### Crystals of space group P1 that contain sulfur: lattice parameter b and Debye temperature

What follows is a table of lattice parameter b and Debye temperature for 7 crystals of space group P1 that contain sulfur, computed with PET-MAD-S 1.6+D3(BJ) in UPET. Unlike the other columns, the mean atomic mass follows from the formula alone.

```
crystal         b (Å)  elastic Debye temperature (K)  mean atomic mass (u)
Rb4B4Se5S7     7.1287                            197                  50.2
Al4Cu4TeSe3S4  5.4779                            323                  53.4
Al2Cu2TeSeS2   5.5224                            313                  56.5
Al4Cu4Te3SeS4  5.5817                            305                  59.5
GeSnTeS3       5.8827                            193                  69.2
GeSnTe3S       6.0505                            161                 101.0
Zn2Cd4Te5S     7.5680                            184                 104.2
```

There is a tendency for lattice parameter b and Debye temperature to move in opposite directions: where the lattice parameter b is larger, the Debye temperature is usually lower. Rb4B4Se5S7 goes against this: its lattice parameter b is larger than that of GeSnTeS3 (7.1287 Å against 5.8827 Å), yet its Debye temperature is higher, 197 K against 193 K. Mean Debye temperature: 314 K for the 3 crystals that contain copper, 184 K for all the others.